## Computed density of states near the Fermi level, density and formation energy, crystals of space group P-62m

For 19 crystals of space group P-62m, density of states near the Fermi level, density and formation energy were calculated with PBEsol, using VASP 6.6.1. The results are collected below. The mean atomic mass is not a calculated result. It follows from the chemical formula.

| crystal | DOS within 0.2 eV of the Fermi level (states/eV per atom) | density (g/cm³) | formation energy (eV/atom) | mean atomic mass (u) |
|---|---|---|---|---|
| Zr6Ga2Ni | 1.13 | 7.1 | -0.444 | 83 |
| TiO | 0.16 | 5.3 | -2.739 | 32 |
| Ti2Ge | 0.60 | 5.9 | -0.681 | 56 |
| ScRuB | 0.77 | 6.9 | -0.543 | 52 |
| ZrAlNi | 0.53 | 6.3 | -0.666 | 59 |
| CoMoGe | 1.07 | 9.6 | -0.172 | 76 |
| Ti3Ir3Si2Ge | 0.69 | 10.7 | -0.905 | 94 |
| Zr3Cu4Pb2 | 0.44 | 9.7 | -0.125 | 105 |
| HfRuB | 0.25 | 12.7 | -0.787 | 97 |
| CoRu2 | 1.19 | 11.8 | 0.090 | 87 |
| Re3Bi2S3 | 0.87 | 11.6 | 0.550 | 134 |
| TaMnSi | 0.60 | 11.0 | -0.609 | 88 |
| CaHgP | 0.38 | 6.9 | -0.613 | 91 |
| ScAgSi | 0.21 | 5.8 | -0.624 | 60 |
| Y3CoO6 | 0.58 | 4.2 | -2.759 | 42 |
| Hf6Ga2Re | 1.01 | 13.4 | -0.316 | 155 |
| Re3S3N2 | 0.64 | 11.4 | 0.600 | 85 |
| YZnSi | 0.63 | 5.4 | -0.581 | 61 |
| Hf5Ta | 1.18 | 14.2 | 0.087 | 179 |

Crystals with higher densities mostly have higher mean atomic masses as well. CoRu2 and Zr3Cu4Pb2 go against this. CoRu2 has the higher density (11.8 g/cm³ against 9.7 g/cm³), yet its mean atomic mass, 87 u, is lower than that of Zr3Cu4Pb2, 105 u. Volume per atom explains why Zr3Cu4Pb2 is less dense than CoRu2 despite its heavier atoms: 17.875 Å³ for Zr3Cu4Pb2 against 12.282 Å³ for CoRu2. Density equals mean atomic mass over volume per atom, so the volume difference decides the comparison.